Volume per atom, band gap and density of crystals that contain copper

Calculated values of the volume per atom, band gap and density are reported for 14 crystals that contain copper. SIESTA was used throughout, with LDA+U as the method. The mean atomic mass in the table is not a result of the calculations but follows directly from the chemical formula.

| crystal | volume per atom (Å³) | band gap (eV) | mean atomic mass (u) | density (g/cm³) |
|---|---|---|---|---|
| CuBiO2 (Immm) | 15.9 | 0.6 | 76.13 | 7.93 |
| AlInCu2Se4 (P-3m1) | 23.6 | 0.7 | 73.10 | 5.14 |
| CuBiO2 (P2_1/m) | 15.3 | 0.9 | 76.13 | 8.25 |
| AlInCu2O4 (P-3m1) | 11.5 | 1.0 | 41.61 | 6.01 |
| ScInCu2O4 (P-3m1) | 12.8 | 1.0 | 43.86 | 5.69 |
| AlInCu2S4 (P-3m1) | 20.1 | 1.2 | 49.64 | 4.10 |
| ScGaCu2O4 (P-3m1) | 11.5 | 1.4 | 38.22 | 5.54 |
| LiCuO (I4/mmm) | 10.8 | 1.5 | 28.83 | 4.42 |
| NaCuO (I4/mmm) | 14.2 | 1.7 | 34.18 | 3.98 |
| KCuO (I4/mmm) | 18.2 | 1.7 | 39.55 | 3.60 |
| AlGaCu2O4 (P-3m1) | 10.1 | 1.7 | 35.97 | 5.89 |
| BaCuSF (P4/nmm) | 17.9 | 1.9 | 62.98 | 5.83 |
| BaSrCu4O4 (I-4m2) | 14.6 | 2.0 | 54.31 | 6.17 |
| ScAlCu2O4 (P-3m1) | 10.9 | 2.2 | 32.88 | 4.99 |

In most cases, the volume per atom is larger where the mean atomic mass is higher. Contrary to this tendency, CuBiO2 (P2_1/m) has a higher mean atomic mass than AlInCu2S4 (76.13 u against 49.64 u), while its volume per atom is smaller (15.3 Å³ against 20.1 Å³). The trend is not followed by BaSrCu4O4 and KCuO either. With 54.31 u, BaSrCu4O4 has the higher mean atomic mass of the two (compared with 39.55 u for KCuO), but its volume per atom of 14.6 Å³ is smaller than that of KCuO, 18.2 Å³. Of all entries, AlInCu2Se4 shows the largest volume per atom (23.6 Å³) and AlGaCu2O4 the smallest (10.1 Å³). The series ScAlCu2O4 10.9 Å³, ScGaCu2O4 11.5 Å³, ScInCu2O4 12.8 Å³ differs by a single element taken from successive rows of one group, and the volume per atom rises at every step. The mean volume per atom amounts to 13.3 Å³ for the 11 crystals that contain oxygen and to 20.5 Å³ for the others.